Longitudinal speed of sound, elastic constant C44, elastic constant C11 and Poisson's ratio of crystals of space group Pm-3m that contain sulfur

The longitudinal speed of sound, elastic constant C44, elastic constant C11 and Poisson's ratio tabulated here were calculated for 10 crystals of space group Pm-3m that contain sulfur. The calculations used PBEsol and were run in VASP.

```
crystal  longitudinal speed of sound (km/s)  C44 (GPa)  C11 (GPa)  Poisson's ratio
S                                      6.15         11     147.64           0.4098
CdSn3S4                                4.33         16     144.91           0.3093
ZnSn3S4                                4.43         16     146.58           0.3087
MgSn3S4                                4.76         19     152.19           0.2792
Ba3GeS4                                4.41         16     113.93           0.2766
Ba3PbS4                                4.05         17     111.92           0.2722
K3SF                                   4.62         11      62.89           0.2534
Ca3ZnS4                                6.18         32     140.01           0.2461
Sr4SeS3                                4.90         25     118.38           0.2333
Mg3ZnS4                                6.90         54     156.07           0.2327
```

The elastic constant C44 and the Poisson's ratio broadly move in opposite directions: entries whose elastic constant C44 is higher mostly have a Poisson's ratio that is lower. An exception is MgSn3S4 compared with K3SF: although the elastic constant C44 of MgSn3S4 is higher (19 GPa against 11 GPa), its Poisson's ratio is higher (0.2792 against 0.2534).